Using VASP 6.6.1 and LAK, we obtained the band gap and lattice parameter a of 11 crystals of space group Cmmm that contain oxygen, listed in the table that follows. Unlike the calculated values, the mean atomic mass comes from the formula rather than from the calculations.

\begin{tabular}{lrrr}
\hline
crystal & band gap (eV) & mean atomic mass (u) & a (Å) \\
\hline
NaSrTa2O6 & 0.0 & 56.85 & 7.974 \\
YTaO4 & 3.2 & 55.64 & 6.960 \\
ZrSiO4 & 2.0 & 30.55 & 6.366 \\
ZrHfO4 & 4.1 & 55.62 & 6.884 \\
Ti2SnPb3O9 & 2.9 & 65.34 & 5.682 \\
HfSnO4 & 3.2 & 60.20 & 6.795 \\
IrRuO4 & 0.0 & 59.55 & 6.413 \\
Ba3Ti2SnO9 & 2.7 & 51.36 & 5.765 \\
SnSiO4 & 3.2 & 35.13 & 6.259 \\
Mg3ZnO4 & 4.4 & 25.29 & 5.986 \\
ScAsO4 & 1.6 & 30.65 & 6.414 \\
\hline
\end{tabular}

For HfSnO4 and IrRuO4 the mean atomic mass is nearly the same, 60.20 u and 59.55 u, whereas the band gap differs clearly: 3.2 eV for HfSnO4 and 0.0 eV for IrRuO4. The mean atomic mass and the band gap vary largely independently of each other across the table.